## Calculated lattice parameter a and formation energy for crystals of space group R3 that contain oxygen

This table contains 11 crystals of space group R3 that contain oxygen with their lattice parameter a and formation energy, calculated with PBE in ABINIT.

```
crystal     a (Å)  formation energy (eV/atom)
ScAl2GaO6  4.9914                     −2.7865
Mg2TiSiO6  4.9597                     −2.7835
Li2HfMoO6  5.2033                     −2.4644
LuAlGa2O6  5.1729                     −2.4472
Li2ZrMoO6  5.2200                     −2.4400
Li2TiMoO6  5.1041                     −2.3674
AlBi3O6    5.8231                     −1.4799
K2BiSbO6   5.6459                     −1.3341
Li2BiAsO6  5.2518                     −1.3137
Li2PbTeO6  5.2921                     −1.2469
NaH6SO6F   5.9441                     −1.1149
```

- Among the crystals listed, formation energy is highest for NaH6SO6F and lowest for ScAl2GaO6, with −1.1149 eV/atom and −2.7865 eV/atom respectively.
- A higher formation energy mostly goes with a larger lattice parameter a.
- Li2TiMoO6 departs from the tendency relative to Li2HfMoO6: formation energy −2.3674 eV/atom against −2.4644 eV/atom, lattice parameter a 5.1041 Å against 5.2033 Å. Its lattice parameter a is thus smaller although its formation energy is higher.
- Mean formation energy: −1.3759 eV/atom for the 3 crystals that contain bismuth, −2.2064 eV/atom for the rest.
- For Li2TiMoO6 −2.3674 eV/atom, Li2ZrMoO6 −2.4400 eV/atom, Li2HfMoO6 −2.4644 eV/atom, where only one element changes down its group, each step lowers formation energy.